For 20 crystals that contain sulfur, the minimum direct gap, longitudinal speed of sound and Debye temperature below were calculated with PBE in Quantum ESPRESSO 7.5.

| crystal | structure | minimum direct gap (eV) | longitudinal speed of sound (km/s) | elastic Debye temperature (K) |
|---|---|---|---|---|
| Pb4Se3S | Pm-3m | 0.3 | 3.3 | 201 |
| KNaH2S2 | Pm | 2.9 | 3.4 | 221 |
| Pb2SeS | P4/mmm | 0.4 | 3.4 | 207 |
| Pb3SeS2 | I4/mmm | 0.4 | 3.4 | 212 |
| MgPb2SeS2 | Immm | 1.4 | 3.6 | 208 |
| ZnCd3SeS3 | P3m1 | 1.0 | 4.1 | 226 |
| ZnCdSeS | Pmm2 | 0.9 | 4.2 | 242 |
| BeCd2SeS2 | P3m1 | 1.5 | 4.3 | 254 |
| Mg3HgSeS3 | P3m1 | 0.8 | 4.4 | 245 |
| Sr2SeS | P4/mmm | 2.4 | 4.6 | 289 |
| Mg2ZnCdS4 | I-42m | 2.3 | 5.2 | 304 |
| ZnS | zinc blende | 2.0 | 5.3 | 348 |
| Na2S | antifluorite | 2.4 | 5.3 | 360 |
| AlInS3 | R3c | 1.5 | 5.7 | 372 |
| MgS | wurtzite | 3.4 | 6.3 | 364 |
| MgS | zinc blende | 3.4 | 6.4 | 367 |
| Mg4ZnS5 | I4/m | 2.1 | 6.9 | 514 |
| Li2S | antifluorite | 4.2 | 7.2 | 590 |
| MgS | rock salt | 3.6 | 7.4 | 561 |
| BeS | zinc blende | 5.6 | 8.8 | 718 |

The Debye temperature ranges from 201 K for Pb4Se3S to 718 K for BeS. Where the longitudinal speed of sound is higher, the Debye temperature is mostly higher as well. One exception: MgPb2SeS2 has a higher longitudinal speed of sound than KNaH2S2 (3.6 km/s against 3.4 km/s), while its Debye temperature is lower (208 K against 221 K). Averaged over the 9 crystals that contain selenium, the Debye temperature is 232 K. The remaining crystals average 429 K.